**Gap between filled and empty levels and maximum atomic spin moment for a set of point defects in crystals that contain zirconium**

The table below lists the gap between filled and empty levels and maximum atomic spin moment of 7 point defects in crystals that contain zirconium. All values were calculated with RPBE in SIESTA. The geometries used here come from an earlier relaxation with PBE.

\begin{tabular}{lrrrr}
\hline
crystal & crystal structure & defect & gap between filled and empty levels (eV) & max. spin moment of an atom (μB) \\
\hline
ZrHfSi2O8 & I-4m2 & Bi-doped, cell of 36 atoms & 0.6 & 0.29 \\
ZrHfO4 & P-4m2 & Cu-doped, cell of 24 atoms & 0.3 & 0.91 \\
Ba2ZrHfO6 & P4/mmm & P-doped, cell of 30 atoms & 0.2 & 0.67 \\
ZrTiO4 & I-4m2 & Zr vacancy, +1.6\% biaxial strain in the (001) plane, cell of 29 atoms & 0.1 & 1.27 \\
ZrO2 & Ccce & 12.5\% N, −3.6\% biaxial strain in the (110) plane & 0.0 & 0.61 \\
Ba2ZrSnO6 & Fm-3m & N-doped, cell of 40 atoms & 0.0 & 0.75 \\
Ba2ZrTiO6 & P4mm & N-doped, cell of 40 atoms & 0.0 & 0.70 \\
\hline
\end{tabular}

There is no discernible relation between the gap between filled and empty levels and the maximum atomic spin moment in these data. The mean gap between filled and empty levels is 0.4 eV for the 3 crystals that contain hafnium. It is 0.0 eV for all other crystals in the table.